## Ionisation energy, electron affinity and band gap for a set of sheets that contain tellurium

Below are the ionisation energy, electron affinity and band gap of 12 sheets that contain tellurium. The values come from HSE06@PBE calculations done in GPAW, not from measurement. The geometries used here come from an earlier relaxation with r2SCAN+rVV10.

```
crystal              form  ionisation energy (eV)  electron affinity (eV)  band gap (eV)
WTe2             2 layers                     4.7                   3.290          1.411
BiSb5Te6Se3  single layer                     5.2                   4.147          1.077
WMoTe3Se         2 layers                     5.0                   3.587          1.427
PbPTe3           2 layers                     5.3                   3.868          1.456
GeBiSbTe4        2 layers                     4.9                   4.016          0.851
GeSnSb4Te8   single layer                     4.8                   3.983          0.837
Sn2TeSe          2 layers                     4.5                   3.311          1.232
MoTe2            4 layers                     4.9                   3.628          1.233
MoTe4Br          2 layers                     5.2                   3.752          1.402
W2Te3S       single layer                     4.8                   3.338          1.498
SnBiSbTe4        2 layers                     4.9                   4.192          0.721
GeSnBi4Te8   single layer                     5.1                   4.065          1.012
```

In most cases, the crystal with the larger electron affinity has the smaller band gap. Against the tendency, the band gap of PbPTe3 is larger than that of Sn2TeSe (1.456 eV against 1.232 eV), even though PbPTe3 has the larger electron affinity (3.868 eV against 3.311 eV). The electron affinity ranges from 3.290 eV for WTe2 to 4.192 eV for SnBiSbTe4.